This memo covers 11 crystals of space group Cmmm. For each one the table gives the density and volume per atom, calculated with PET-OMAD-S in UPET.

```
crystal      density (g/cm³)  volume per atom (Å³)
KTaO3                    6.7                 13.30
AgW                     15.1                 16.01
Al3Ag                    4.8                 16.28
ZrTiGe2                  6.9                 17.09
Li6ICl5                  2.6                 18.12
HfSiS4                   4.8                 19.25
InSbS4                   4.3                 23.46
Ga2Tl2Te3Se              7.4                 28.51
TlBiCl4                  4.5                 34.41
TlBiBr4                  5.2                 38.90
TlBiI4                   5.5                 46.20
```

Volume per atom and density do not appear to be related in any obvious way here. I compute density as mean atomic mass over volume per atom. For mass in u and volume in Å³, the factor 1.6605 converts the result to g/cm³.